Comparing minimum direct gap and effective hole mass across crystals that contain oxygen

The table gives calculated minimum direct gap and effective hole mass for 7 crystals that contain oxygen. The calculations were done in VASP at the PBE+D3 level. Before these calculations, the crystal structures had been relaxed with PBE. Only the mean atomic mass is not a calculated result here. It follows from the formula alone.

| crystal | structure | minimum direct gap (eV) | hole mass (mₑ) | mean atomic mass (u) |
|---|---|---|---|---|
| SiCO4 | C222_1 | 6.373 | 1.998 | 17.3 |
| Mg2GeSnO6 | R3 | 2.512 | 2.078 | 33.6 |
| CdSeO4 | Cmcm | 2.013 | 1.701 | 42.6 |
| SnSiO4 | Pmn2_1 | 1.727 | 1.623 | 35.1 |
| CaPbO2 | Pmma | 1.539 | 0.367 | 69.8 |
| Mg2ZnCdO4 | Amm2 | 1.538 | 2.456 | 36.3 |
| PbGeO3 | R32 | 0.989 | 0.798 | 65.6 |

The largest effective hole mass we found belongs to Mg2ZnCdO4, at 2.456 mₑ. The smallest belongs to CaPbO2, at 0.367 mₑ. When we compare the effective hole mass with the mean atomic mass, we see that a larger effective hole mass usually comes with a lower mean atomic mass. One case that goes against this is Mg2ZnCdO4 compared with SiCO4. With an effective hole mass of 2.456 mₑ against 1.998 mₑ, Mg2ZnCdO4 has the larger effective hole mass, but its mean atomic mass of 36.3 u is higher than the 17.3 u of SiCO4.